**Calculated minimum direct gap and ionisation energy for films that contain caesium**

For 9 films that contain caesium, the minimum direct gap and ionisation energy given here were computed with LDA, using CP2K. The geometries are taken from an earlier relaxation carried out with PBE.

```
crystal	crystal structure	film	minimum direct gap (eV)	ionisation energy (eV)
CsRbGeF6(110)	F-43m	12.7 Å	5.605	8.4
Cs2KScCl6(110)	Fm-3m	11.7 Å	3.523	6.7
CsTlICl(110)	P4mm	7.0 Å	3.195	5.2
Cs2SnCl6(111)	Fm-3m	18.6 Å	2.494	7.0
Cs2CaZnBr6(110)	Fm-3m	15.7 Å	2.494	6.7
Cs2HgO2(110)	I4/mmm	12.8 Å	1.898	3.8
Cs2Rb2Se3S3(010)	Cm	11.9 Å	0.889	4.4
Cs6IClO2(11-20)	P-6m2	12.2 Å	0.847	2.3
Cs2SnI6(111)	Fm-3m	7.0 Å	0.510	6.0
```

At 5.605 eV, the minimum direct gap of CsRbGeF6(110) is the largest listed, whereas that of Cs2SnI6(111), at 0.510 eV, is the smallest. The ionisation energy and the minimum direct gap move largely in step, and a larger minimum direct gap is found mostly among the crystals whose ionisation energy is higher. Not every pair follows it, however. For Cs2SnI6(111) the ionisation energy is 6.0 eV and for Cs2HgO2(110) it is 3.8 eV, so Cs2SnI6(111) has the higher ionisation energy, but its minimum direct gap of 0.510 eV is smaller than the 1.898 eV found for Cs2HgO2(110).